Calculated effective electron mass and lattice parameter a for crystals with the cubic perovskite structure

The table lists the effective electron mass and lattice parameter a of 10 crystals with the cubic perovskite structure, calculated with vdW-DF-C09 in SIESTA 5.4.2.

```
crystal	electron mass (mₑ)	a (Å)
PbZrO3	0.3	4.155
HfPbO3	0.3	4.127
SnPbO3	0.2	4.116
RbNbO3	0.4	4.031
KNbO3	0.4	3.994
BaTiO3	0.6	3.983
SrTiO3	0.5	3.901
LaGaO3	0.6	3.885
YGaO3	0.5	3.811
LuGaO3	0.5	3.790
```

Across the table, lattice parameter a and effective electron mass tend to run in opposite directions: crystals with a larger lattice parameter a mostly have a smaller effective electron mass. Comparing BaTiO3 with YGaO3 gives a counterexample. The lattice parameter a of BaTiO3 (3.983 Å) exceeds that of YGaO3 (3.811 Å), while the effective electron mass of BaTiO3 (0.6 mₑ) is larger than that of YGaO3 (0.5 mₑ). KNbO3 and BaTiO3 have nearly the same lattice parameter a (3.994 Å and 3.983 Å), but their effective electron mass differs clearly: 0.4 mₑ against 0.6 mₑ.